Results for films that contain oxygen: ionisation energy, electron affinity and band gap

For 16 films that contain oxygen, the table gives the ionisation energy, electron affinity and band gap as calculated with HSE06@PBE in GPAW 26.7.0. The geometries come from an earlier relaxation with PBEsol.

| crystal | crystal structure | film | ionisation energy (eV) | electron affinity (eV) | band gap (eV) |
|---|---|---|---|---|---|
| TaBO4(100) | I4_1/amd | 9.3 Å | 8.5 | 3.58 | 4.91 |
| Sn3PbO8(100) | Cmmm | 10.2 Å | 8.4 | 6.78 | 1.66 |
| SrBiSbO6(11-20) | P312 | 8.2 Å | 8.2 | 5.65 | 2.59 |
| Na2SO4(010) | Fddd | 12.2 Å | 7.8 | 1.68 | 6.13 |
| SnSiO4(100) | Pmn2_1 | 8.9 Å | 7.8 | 5.54 | 2.23 |
| NbGaO4(100) | I-4m2 | 5.7 Å | 7.7 | 3.82 | 3.91 |
| Y2O3(0001) | P-3m1 | 11.6 Å | 7.6 | 1.66 | 5.91 |
| ZnGa2S3O(101) | – | 9 Å, O at the surface | 7.6 | 3.80 | 3.75 |
| SiGeN2O(001) | P2_1 | 19.2 Å | 7.5 | 3.20 | 4.27 |
| Li4SiGeO6(010) | Cm | 14.2 Å | 7.4 | 1.39 | 5.96 |
| Ca3Mo3S4O8(001) | – | 8 Å, S at the surface | 7.1 | 4.21 | 2.90 |
| Mg3Zn2O5(010) | Immm | 4.2 Å | 6.5 | 2.50 | 4.04 |
| Li4TaAlO6(010) | Amm2 | 5.2 Å | 6.4 | 1.25 | 5.17 |
| SrCO3(001) | Pnma | 16.8 Å | 5.9 | 0.64 | 5.24 |
| ZrSiSeO3(110) | – | 9 Å, Se at the surface | 5.8 | 3.36 | 2.43 |
| Hf5Se2O8(100) | – | 12 Å, Se at the surface | 5.7 | 4.40 | 1.30 |

A larger band gap mostly goes with a smaller electron affinity. A counterexample is Na2SO4(010), whose band gap of 6.13 eV is larger than the 5.17 eV of Li4TaAlO6(010), while its electron affinity, 1.68 eV, is larger than the 1.25 eV found for Li4TaAlO6(010). In the table, the largest electron affinity belongs to Sn3PbO8(100) (6.78 eV) and the smallest electron affinity to SrCO3(001) (0.64 eV).